Crystals of space group Fd-3m compared by density of states near the Fermi level and mean nearest-neighbour distance

Calculated values only: density of states near the Fermi level and mean nearest-neighbour distance of 11 crystals of space group Fd-3m, obtained with the unnamed plane-wave code at the r2SCAN level. The mean atomic mass is not a calculated result. It follows directly from the formula.

\begin{tabular}{lrrr}
\hline
crystal & DOS within 0.2 eV of the Fermi level (states/eV per atom) & mean atomic mass (u) & mean nearest-neighbour distance (Å) \\
\hline
VW & 0.9 & 117 & 2.6650 \\
Ir & 1.6 & 192 & 2.6765 \\
TiW & 1.4 & 116 & 2.7517 \\
TaW & 0.7 & 182 & 2.7923 \\
Nb & 1.0 & 93 & 2.8647 \\
LiCd & 0.3 & 60 & 2.8894 \\
MgAl & 0.4 & 26 & 2.9030 \\
NaAu & 0.3 & 110 & 2.9480 \\
AlIn & 0.4 & 71 & 3.0446 \\
NaIn & 0.2 & 69 & 3.1727 \\
InCd & 0.4 & 114 & 3.1741 \\
\hline
\end{tabular}

The mean nearest-neighbour distance ranges from 2.6650 Å for VW to 3.1741 Å for InCd. The density of states near the Fermi level mostly runs against the mean nearest-neighbour distance here, with some exceptions.

Compare AlIn with LiCd. The mean nearest-neighbour distance of AlIn is 3.0446 Å, that of LiCd 2.8894 Å, and yet the density of states near the Fermi level of AlIn (0.4 states/eV per atom) is higher than that of LiCd (0.3 states/eV per atom). Likewise for InCd against NaAu: the mean nearest-neighbour distance of InCd is larger, 3.1741 Å against 2.9480 Å, yet its density of states near the Fermi level is higher, 0.4 states/eV per atom against 0.3 states/eV per atom. The mean nearest-neighbour distance hardly separates VW (2.6650 Å) from Ir (2.6765 Å), yet the density of states near the Fermi level does: 0.9 states/eV per atom against 1.6 states/eV per atom.